### Surface energy and mean nearest-neighbour distance of films with (11-20) faces

The table contains 15 films with (11-20) faces. For each crystal it shows the surface energy and mean nearest-neighbour distance, calculated with r2SCAN in the unnamed plane-wave code.

```
crystal             crystal structure    film  surface energy (J/m²)  mean nearest-neighbour distance (Å)
TiTaCN(11-20)                     R3m   4.6 Å                    3.3                               2.0884
ZrTiN2(11-20)                    R-3m   6.3 Å                    2.8                               2.0534
MoN(11-20)                   P6_3/mmc   5.7 Å                    2.5                               2.0736
V2Ru3Ge2(11-20)                   R3m   8.3 Å                    2.3                               2.4444
Ti2CoNi2Si4(11-20)               P3m1   5.8 Å                    2.2                               2.2896
LaCo2Ge(11-20)                   R-3m   6.1 Å                    1.4                               2.3908
Sc2BiP(11-20)                P6_3/mmc   5.7 Å                    1.2                               2.6486
In2CS(11-20)                      R3m   5.8 Å                    1.0                               2.2413
CaSiGe(11-20)                     R3m   3.9 Å                    0.9                               2.5398
ZnAlPS(11-20)                     R3m   9.6 Å                    0.8                               2.2939
In3AsP2(11-20)                   P3m1  10.5 Å                    0.7                               2.5530
CaEu(11-20)                   WC type  11.7 Å                    0.5                               3.8255
Sb(11-20)                        R-3m  10.9 Å                    0.4                               2.8180
GaCdSbSe(11-20)                   R3m  10.8 Å                    0.4                               2.5400
CsIBr2(11-20)                    R-3m   9.6 Å                    0.1                               2.9772
```

Crystals with a larger mean nearest-neighbour distance mostly have a lower surface energy. This is a tendency, not a strict rule. Compare V2Ru3Ge2(11-20) and In2CS(11-20). V2Ru3Ge2(11-20) has the larger mean nearest-neighbour distance, 2.4444 Å against 2.2413 Å. Its surface energy, however, is higher: 2.3 J/m² against 1.0 J/m². For the 3 crystals that contain nitrogen, the mean surface energy is 2.9 J/m², compared with 1.0 J/m² for the others.